Values of Poisson's ratio, effective electron mass, longitudinal speed of sound and elastic constant C12 for 12 crystals that contain oxygen are given below. They were computed with GPAW using LDA.

| crystal | structure | Poisson's ratio | electron mass (mₑ) | longitudinal speed of sound (km/s) | C12 (GPa) |
|---|---|---|---|---|---|
| Cu2O | Pn-3m | 0.4899 | 0.9 | 4.849 | 143 |
| ScTaO4 | I-4m2 | 0.3623 | 0.5 | 6.463 | 108 |
| Sr2ZrPbO6 | P4/mmm | 0.2826 | 0.3 | 6.301 | 135 |
| KNbO2 | P6_3/mmc | 0.2397 | 0.6 | 7.380 | 117 |
| Ba2ZrPbO6 | P4/mmm | 0.2634 | 0.3 | 5.992 | 114 |
| HfO2 | fluorite | 0.3104 | 0.8 | 6.381 | 125 |
| TiSiO4 | F-43m | 0.4019 | 3.3 | 9.052 | 111 |
| SrHfO3 | cubic perovskite | 0.2563 | 0.5 | 6.572 | 79 |
| BaTiO3 | R3m | 0.2876 | 0.8 | 6.213 | 94 |
| AlInO3 | R32 | 0.3084 | 0.3 | 7.511 | 185 |
| CuScO2 | R-3m | 0.3657 | 0.6 | 6.863 | 80 |
| BaTiO3 | cubic perovskite | 0.2360 | 0.5 | 7.577 | 119 |

There is no evident relation between effective electron mass and elastic constant C12 among these crystals. Elastic constant C12: maximum 185 GPa for AlInO3, minimum 79 GPa for SrHfO3.